# Calculated density of states near the Fermi level and change in volume per atom for zirconium-doped crystals

The following table gives the density of states near the Fermi level and change in volume per atom for 9 zirconium-doped crystals. The values are results of PBEsol calculations run in VASP 6.6.1.

```json
[
  {"crystal": "LiHg", "crystal structure": "CsCl type", "defect": "Zr-doped, cell of 32 atoms", "DOS within 0.4 eV of the Fermi level (states/eV per atom)": 0.38, "change in volume (%)": 2.063},
  {"crystal": "TiSb2", "crystal structure": "I4/mcm", "defect": "Zr-doped, cell of 24 atoms", "DOS within 0.4 eV of the Fermi level (states/eV per atom)": 0.42, "change in volume (%)": 1.635},
  {"crystal": "TiCo", "crystal structure": "CsCl type", "defect": "Zr-doped, cell of 32 atoms", "DOS within 0.4 eV of the Fermi level (states/eV per atom)": 1.07, "change in volume (%)": 1.427},
  {"crystal": "TaNb3C4", "crystal structure": "Pm-3m", "defect": "Zr-doped, cell of 32 atoms", "DOS within 0.4 eV of the Fermi level (states/eV per atom)": 0.35, "change in volume (%)": 0.911},
  {"crystal": "Ti5NbN6", "crystal structure": "P-3m1", "defect": "Zr-doped, cell of 48 atoms", "DOS within 0.4 eV of the Fermi level (states/eV per atom)": 0.41, "change in volume (%)": 0.568},
  {"crystal": "GdScFe4", "crystal structure": "F-43m", "defect": "Zr-doped, cell of 24 atoms", "DOS within 0.4 eV of the Fermi level (states/eV per atom)": 1.04, "change in volume (%)": 0.437},
  {"crystal": "HfMo2", "crystal structure": "cubic Laves", "defect": "Zr-doped, cell of 24 atoms", "DOS within 0.4 eV of the Fermi level (states/eV per atom)": 0.58, "change in volume (%)": 0.221},
  {"crystal": "ScNi2", "crystal structure": "cubic Laves", "defect": "Zr-doped, cell of 24 atoms", "DOS within 0.4 eV of the Fermi level (states/eV per atom)": 0.79, "change in volume (%)": 0.215},
  {"crystal": "LaAs", "crystal structure": "rock salt", "defect": "Zr-doped, cell of 54 atoms", "DOS within 0.4 eV of the Fermi level (states/eV per atom)": 0.16, "change in volume (%)": -1.412}
]
```

Comparing the columns for change in volume per atom and density of states near the Fermi level reveals no consistent trend. The change in volume per atom ranges from -1.412 % for Zr-doped LaAs to 2.063 % for Zr-doped LiHg.